We calculated lattice parameter a and lattice parameter b for 12 crystals of space group P1 that contain nitrogen. All values come from MACE-MPA-0 calculations carried out in MACE.

```
crystal	a (Å)	b (Å)
Li4Ge3SnN4O4	5.1447	5.591
Sc2AlIn3N6	6.0083	6.026
Zn4Si2GeSnN8	5.2427	5.513
Al3Ga2InN6	5.2322	5.579
Mg4SiGe2SnN8	5.2484	5.648
TiGe3N4O2	5.2176	5.608
ZrHfCN	6.3763	6.381
Ta5NbC2N	4.9403	5.399
ScAl6Ga4InN12	6.1200	6.120
Al2Ga2AsPN2	6.0057	6.079
Zn4Si3GeN8	5.1224	5.345
YScAl2N4	5.3885	6.231
```

The largest lattice parameter b in the table belongs to ZrHfCN (6.381 Å), the smallest to Zn4Si3GeN8 (5.345 Å). Crystals with a larger lattice parameter b tend to have a larger lattice parameter a as well, though not in every case. The comparison of Li4Ge3SnN4O4 with Zn4Si2GeSnN8 runs against the tendency: the lattice parameter b of Li4Ge3SnN4O4 is larger (5.591 Å against 5.513 Å), whereas its lattice parameter a is smaller (5.1447 Å against 5.2427 Å). Separating the table into crystals that contain scandium and those that do not gives mean lattice parameters b of 6.126 Å for the 3 in the first group and 5.683 Å for the rest.